Computed gap between filled and empty levels and maximum atomic spin moment for point defects in crystals that contain iron

For 15 point defects in crystals that contain iron, the gap between filled and empty levels and maximum atomic spin moment have been calculated with r2SCAN, using GPAW. The results are collected in the table below.

| crystal | crystal structure | defect | gap between filled and empty levels (eV) | max. spin moment of an atom (μB) |
|---|---|---|---|---|
| FeBO3 | R-3c | Sn-doped, cell of 40 atoms | 0.00 | 4.10 |
| AlFeBi2O6 | R3 | Pb-doped, cell of 40 atoms | 0.00 | 4.06 |
| FeP2 | Pnnm | P-on-Fe antisite, cell of 24 atoms | 0.00 | 0.66 |
| TaFeSb | half-Heusler | Fe-on-Sb antisite, cell of 24 atoms | 0.00 | 3.08 |
| BiFeO3 | R3c | Bi vacancy, cell of 29 atoms | 0.00 | 3.93 |
| Fe3PO7 | R3m | P-on-Fe antisite, cell of 33 atoms | 0.03 | 4.07 |
| KFeCl4 | P2_1/c | Cl vacancy (site 2 of 4), cell of 23 atoms | 0.15 | 3.85 |
| FeS2 | Pnnm | Fe vacancy, cell of 47 atoms | 0.20 | 0.62 |
| KFeSe2 | C2/c | Ti-doped, cell of 32 atoms | 0.22 | 3.33 |
| Na4FeO4 | P-1 | 12.5% Mg | 0.43 | 3.88 |
| LaFe2BiO6 | R3 | Pb-doped, cell of 30 atoms | 0.45 | 3.96 |
| SrHfFe2O6 | R3 | Sr vacancy, cell of 39 atoms | 0.92 | 3.96 |
| Fe2Se3O9 | P6_3/m | O interstitial, cell of 29 atoms | 1.21 | 4.08 |
| Sr2FeH6 | Fm-3m | H vacancy, cell of 35 atoms | 1.27 | 0.47 |
| Rb2NaFeF6 | Fm-3m | K-doped, cell of 40 atoms | 2.82 | 4.23 |

The data do not show any evident connection between the gap between filled and empty levels and the maximum atomic spin moment.